### Mean nearest-neighbour distance, surface energy, work function and density of states near the Fermi level of films that contain tin

Listed are 9 films that contain tin together with their mean nearest-neighbour distance, surface energy, work function and density of states near the Fermi level. The values were calculated in SIESTA with PBE.

```
crystal,crystal structure,film,mean nearest-neighbour distance (Å),surface energy (J/m²),work function (eV),DOS within 0.2 eV of the Fermi level (states/eV per atom)
Li7Sn2(100),Cmmm,9.7 Å,2.74,0.62,2.439,0.2
Li2Au3Sn(010),C2/m,4.2 Å,2.69,0.80,3.635,0.4
Si2GeSnC2(010),Cm,5.2 Å,2.01,1.33,4.833,0.4
AuSn(10-10),NiAs type,15.3 Å,2.85,0.64,4.019,0.4
InAuSn(001),C2/m,11.6 Å,2.88,0.42,3.911,0.5
CdCu2Sn(11-20),P-6m2,6.3 Å,2.58,0.89,4.188,0.5
NiSnAs2(11-20),R3m,8.0 Å,2.47,0.32,4.276,0.6
NiAuSn2(11-20),P-3m1,10.4 Å,2.63,0.95,4.320,0.6
Ti2ZnSn(110),Pmmm,9.5 Å,2.81,1.29,3.887,1.1
```

Among the crystals listed, InAuSn(001) has the largest mean nearest-neighbour distance, at 2.88 Å, and Si2GeSnC2(010) the smallest, at 2.01 Å. Taken as a whole, the data suggest that a larger mean nearest-neighbour distance is usually accompanied by a smaller work function. An exception is AuSn(10-10) compared with Li2Au3Sn(010): its mean nearest-neighbour distance is larger, 2.85 Å against 2.69 Å, yet its work function, 4.019 eV, is larger than the 3.635 eV of Li2Au3Sn(010). A further exception is InAuSn(001), whose mean nearest-neighbour distance is larger than that of Li7Sn2(100) (2.88 Å against 2.74 Å), yet whose work function, at 3.911 eV, is larger than the 2.439 eV found for Li7Sn2(100).